### Computed effective electron mass, effective hole mass, density and volume per atom of crystals of three elements

Below are 15 crystals of three elements with their effective electron mass, effective hole mass, density and volume per atom. Each value was calculated in GPAW with SCAN.

```json
[
  {"crystal": "LiZnAs", "structure": "half-Heusler", "electron mass (mₑ)": 0.1, "hole mass (mₑ)": 0.15, "density (g/cm³)": 4.8, "volume per atom (Å³)": 17.0},
  {"crystal": "KZnAs", "structure": "P-6m2", "electron mass (mₑ)": 0.1, "hole mass (mₑ)": 0.17, "density (g/cm³)": 3.8, "volume per atom (Å³)": 26.0},
  {"crystal": "CaZn2P2", "structure": "P-3m1", "electron mass (mₑ)": 0.3, "hole mass (mₑ)": 0.24, "density (g/cm³)": 4.1, "volume per atom (Å³)": 18.9},
  {"crystal": "Y2Se2S", "structure": "P-6m2", "electron mass (mₑ)": 0.8, "hole mass (mₑ)": 0.32, "density (g/cm³)": 4.1, "volume per atom (Å³)": 29.6},
  {"crystal": "NaTaN2", "structure": "R-3m", "electron mass (mₑ)": 0.6, "hole mass (mₑ)": 0.36, "density (g/cm³)": 8.1, "volume per atom (Å³)": 11.8},
  {"crystal": "ZrSO", "structure": "half-Heusler", "electron mass (mₑ)": 0.5, "hole mass (mₑ)": 0.55, "density (g/cm³)": 4.9, "volume per atom (Å³)": 15.8},
  {"crystal": "TiCoBi", "structure": "half-Heusler", "electron mass (mₑ)": 1.9, "hole mass (mₑ)": 0.59, "density (g/cm³)": 10.0, "volume per atom (Å³)": 17.5},
  {"crystal": "HfNiSi", "structure": "half-Heusler", "electron mass (mₑ)": 0.6, "hole mass (mₑ)": 0.68, "density (g/cm³)": 9.4, "volume per atom (Å³)": 15.7},
  {"crystal": "Mg3TeSe2", "structure": "I-4m2", "electron mass (mₑ)": 0.2, "hole mass (mₑ)": 0.77, "density (g/cm³)": 3.5, "volume per atom (Å³)": 28.5},
  {"crystal": "TiNiGe", "structure": "half-Heusler", "electron mass (mₑ)": 0.9, "hole mass (mₑ)": 0.79, "density (g/cm³)": 6.8, "volume per atom (Å³)": 14.6},
  {"crystal": "VFeBi", "structure": "half-Heusler", "electron mass (mₑ)": 0.6, "hole mass (mₑ)": 1.03, "density (g/cm³)": 10.5, "volume per atom (Å³)": 16.7},
  {"crystal": "Ca3ZnO4", "structure": "Pm-3m", "electron mass (mₑ)": 0.2, "hole mass (mₑ)": 1.07, "density (g/cm³)": 4.0, "volume per atom (Å³)": 12.8},
  {"crystal": "SiGeO4", "structure": "Cmmm", "electron mass (mₑ)": 0.4, "hole mass (mₑ)": 1.29, "density (g/cm³)": 5.3, "volume per atom (Å³)": 8.6},
  {"crystal": "SnSiO4", "structure": "Cmmm", "electron mass (mₑ)": 0.3, "hole mass (mₑ)": 1.36, "density (g/cm³)": 5.9, "volume per atom (Å³)": 9.8},
  {"crystal": "TiSiO4", "structure": "Cmmm", "electron mass (mₑ)": 0.9, "hole mass (mₑ)": 1.71, "density (g/cm³)": 4.2, "volume per atom (Å³)": 9.1}
]
```

The volume per atom is largest for Y2Se2S and smallest for SiGeO4. The values are 29.6 Å³ and 8.6 Å³. Sorting by volume per atom roughly reverses the order by effective hole mass. Crystals with a larger volume per atom mostly have a smaller effective hole mass. VFeBi is an exception. Its volume per atom is larger than that of NaTaN2 (16.7 Å³ against 11.8 Å³). Yet its effective hole mass is larger: 1.03 mₑ against 0.36 mₑ.